### Minimum direct gap, ionisation energy, surface energy and mean nearest-neighbour distance for a set of films with (110) faces

Below are the minimum direct gap, ionisation energy, surface energy and mean nearest-neighbour distance of 10 films with (110) faces. The values come from PBEsol+D3 calculations done in SIESTA, not from measurement.

```
crystal	crystal structure	film	minimum direct gap (eV)	ionisation energy (eV)	surface energy (J/m²)	mean nearest-neighbour distance (Å)
ZnS(110)	zinc blende	7.7 Å	2.808	6.183	0.817	2.28
GaCuSe2(110)	I-42d	4.0 Å	1.998	5.500	0.630	2.37
ZnO(110)	zinc blende	6.4 Å	1.595	5.894	1.582	1.91
RbI(110)	CsCl type	9.2 Å	3.253	4.710	0.275	3.75
ZnF2(110)	rutile	6.8 Å	3.731	8.360	0.776	1.97
In2Ge2O7(110)	C2/m	5.3 Å	1.611	7.338	1.252	1.85
AlAs(110)	zinc blende	4.1 Å	2.117	5.531	0.843	2.42
CdTe(110)	zinc blende	18.4 Å	1.246	5.300	0.421	2.77
RbCl(110)	CsCl type	11.0 Å	4.704	5.118	0.394	3.33
Sn2IF3(110)	Cmcm	12.2 Å	2.730	5.376	0.349	2.38
```

The highest ionisation energy belongs to ZnF2(110), at 8.360 eV. The lowest belongs to RbI(110), at 4.710 eV. In most cases, the crystal with the larger mean nearest-neighbour distance has the lower ionisation energy.

Against the tendency, the ionisation energy of ZnS(110) is higher than that of ZnO(110) (6.183 eV against 5.894 eV), even though ZnS(110) has the larger mean nearest-neighbour distance (2.28 Å against 1.91 Å). Averaged over the 3 crystals that contain zinc, the ionisation energy is 6.812 eV. For the rest it is 5.553 eV.